Listed are 7 crystals that contain hafnium together with their mean nearest-neighbour distance and density. The values were calculated in GPAW with PBEsol. While the other quantities are calculated, the mean atomic mass is fixed by the chemical formula.

```
crystal             mean nearest-neighbour distance (Å)  density (g/cm³)  mean atomic mass (u)
HfTi2SiO8 (Immm)                                 1.8770              5.8                  35.9
Sr2HfSnO6 (I4/m)                                 2.1636              7.1                  56.8
ZrHf4TiN4 (Pm)                                   2.2141             11.3                  90.9
CaHf2W2S6 (P4/mmm)                               2.5038              7.6                  87.0
HfS2 (Pa-3)                                      2.5490              6.7                  80.9
HfP (P6_3/mmc)                                   2.5726              9.9                 104.7
Hf4Sn3 (P6/mmm)                                  2.8436             11.8                 152.9
```

The largest mean nearest-neighbour distance in the table belongs to Hf4Sn3 (2.8436 Å), the smallest to HfTi2SiO8 (1.8770 Å). For most pairs of crystals in the table, the one with the larger mean nearest-neighbour distance also has the higher mean atomic mass. An exception is HfS2 compared with ZrHf4TiN4: its mean nearest-neighbour distance is larger, 2.5490 Å against 2.2141 Å, yet its mean atomic mass, 80.9 u, is lower than the 90.9 u of ZrHf4TiN4.